# Computed band gaps for crystals of three elements

We calculated the band gaps of 10 crystals of three elements with r2SCAN0, running the calculations in VASP 6.6.1. The table gathers the results. The structures used here were relaxed beforehand with PBE+D3(BJ), another method. The mean atomic mass was not calculated in the usual sense. You can get it from the formula alone.

```
crystal   structure  mean atomic mass (u)  band gap (eV)
AlBN2         P-6m2                    16            4.7
CdH2O2        P-3m1                    29            4.3
SiSeS          P3m1                    46            2.2
AlBAs2        P-6m2                    47            0.0
Sc2Te2Se        R3m                    85            2.0
W2SeS3         P3m1                    90            2.1
W2SeS3        P-3m1                    90            2.0
ZrPtSe4        P2/m                   100            1.1
BiSbTe3        P2/m                   143            1.3
Bi3SbTe6         Pm                   151            1.4
```

Sort the rows by band gap and the mean atomic mass mostly drops as you go, so a larger band gap usually means a lower mean atomic mass. The trend breaks for Bi3SbTe6 and AlBAs2: Bi3SbTe6 has a larger band gap (1.4 eV, against 0.0 eV for AlBAs2), but the mean atomic mass of Bi3SbTe6 is higher, at 151 u against 47 u. Scanning the band gap column, you will find the largest value for AlBN2, at 4.7 eV, and the smallest for AlBAs2, at 0.0 eV.